Crystals of two elements, minimum direct gaps

The table lists minimum direct gaps for 14 crystals of two elements, calculated with LDA in GPAW. All crystal structures come from a prior relaxation with r2SCAN+rVV10. Unlike the other values, the mean atomic mass is not computed. It is derived from the formula.

| crystal | mean atomic mass (u) | minimum direct gap (eV) |
|---|---|---|
| NaCl (Cmcm) | 29.22 | 4.3 |
| PbBr2 (Cmce) | 122.34 | 2.3 |
| TlCl (Cmcm) | 119.91 | 2.1 |
| TlI (rock salt) | 165.64 | 1.9 |
| TlI (CsCl type) | 165.64 | 1.8 |
| WS2 (P6_3/mmc) | 82.65 | 1.7 |
| WSe2 (P6_3/mmc) | 113.93 | 1.5 |
| ZrS2 (R-3m) | 51.78 | 1.4 |
| SiC (P6_3/mmc) | 20.05 | 1.1 |
| MoTe2 (P-6m2) | 117.05 | 1.0 |
| MoTe2 (P6_3/mmc) | 117.05 | 1.0 |
| Te2C (Cmce) | 89.07 | 0.9 |
| PbTe (Cmcm) | 167.40 | 0.9 |
| InS (R-3m) | 73.44 | 0.6 |

Minimum direct gap ranges from 0.6 eV for InS to 4.3 eV for NaCl. Sorting by minimum direct gap gives no clear pattern in mean atomic mass. Of the crystals listed, 4 contain tellurium. Their mean minimum direct gap is 0.9 eV, against 1.9 eV for the others.